**Table of volume per atom, density and density of states near the Fermi level for crystals that contain tantalum**

This memo covers 13 crystals that contain tantalum. For each one the table gives the volume per atom, density and density of states near the Fermi level, calculated with PBEsol in GPAW 26.7.0.

<table>
<tr><th>crystal</th><th>structure</th><th>volume per atom (Å³)</th><th>density (g/cm³)</th><th>DOS within 0.2 eV of the Fermi level (states/eV per atom)</th></tr>
<tr><td>TiTaAl2C4</td><td>C2/m</td><td>10.1</td><td>6.784</td><td>0.33</td></tr>
<tr><td>ZrTa</td><td>R-3m</td><td>19.9</td><td>11.363</td><td>1.39</td></tr>
<tr><td>Zr2TaVSi4</td><td>Pmm2</td><td>15.9</td><td>6.864</td><td>0.65</td></tr>
<tr><td>TiTaAlC</td><td>P-6m2</td><td>13.8</td><td>8.030</td><td>0.34</td></tr>
<tr><td>Ta2NbMoP4</td><td>Pmm2</td><td>15.2</td><td>9.226</td><td>0.32</td></tr>
<tr><td>TaNbS5</td><td>Pm</td><td>23.9</td><td>4.316</td><td>0.56</td></tr>
<tr><td>TaNbMo4</td><td>F-43m</td><td>16.7</td><td>10.924</td><td>1.16</td></tr>
<tr><td>TaW2Mo</td><td>F-43m</td><td>16.0</td><td>16.740</td><td>0.41</td></tr>
<tr><td>Ti2TaVSi4</td><td>Pmm2</td><td>14.2</td><td>6.420</td><td>0.58</td></tr>
<tr><td>TaW</td><td>P4/mmm</td><td>16.9</td><td>17.889</td><td>0.71</td></tr>
<tr><td>TaNb2CN2</td><td>P3m1</td><td>10.8</td><td>10.418</td><td>0.40</td></tr>
<tr><td>TaAl2CoNi2</td><td>Amm2</td><td>12.6</td><td>9.040</td><td>0.56</td></tr>
<tr><td>ZrTa2N3</td><td>P-3m1</td><td>10.9</td><td>12.626</td><td>0.36</td></tr>
</table>

The volume per atom ranges from 10.1 Å³ for TiTaAl2C4 to 23.9 Å³ for TaNbS5. I see a tendency for the density of states near the Fermi level to follow the volume per atom: where the volume per atom is larger, the density of states near the Fermi level is mostly higher too. An example against the trend: Ta2NbMoP4 has a larger volume per atom than TaNb2CN2, 15.2 Å³ compared with 10.8 Å³, and still a lower density of states near the Fermi level, 0.32 states/eV per atom compared with 0.40 states/eV per atom.

These calculations do not show whether all of these crystals can be made. Some of them exist only on paper.